Using GPAW at the HSE06@PBE level, we obtain the band gaps of 11 crystals that contain nitrogen, listed in the table. The structures come from a prior relaxation with PBEsol. We take the mean atomic mass directly from the formula, not from the calculations.

```
crystal      structure  mean atomic mass (u)  band gap (eV)
YInN2             R-3m                  57.9            2.8
SiGe4SnN8         C2/m                  39.2            2.7
BaSrBrN           P2/m                  79.7            2.2
Al2GaN3             Cm                  27.6            4.7
Y2AsN             P3m1                  66.7            1.8
Si3Sn3N8           P-6                  39.5            2.7
Na2TaNO6           R32                  33.7            3.2
Zn6WTeN8            Pm                  51.0            2.5
Zn3Al2Si3N8         Pm                  27.9            3.5
Li2SnN2          P-3m1                  32.1            3.1
ZrSi4GeN8           Pm                  27.7            4.0
```

In most cases a larger band gap comes with a lower mean atomic mass. YInN2 departs from this tendency. Its band gap is larger than that of SiGe4SnN8 (2.8 eV against 2.7 eV), but its mean atomic mass is higher (57.9 u against 39.2 u). The largest value of the band gap belongs to Al2GaN3 (4.7 eV) and the smallest to Y2AsN (1.8 eV).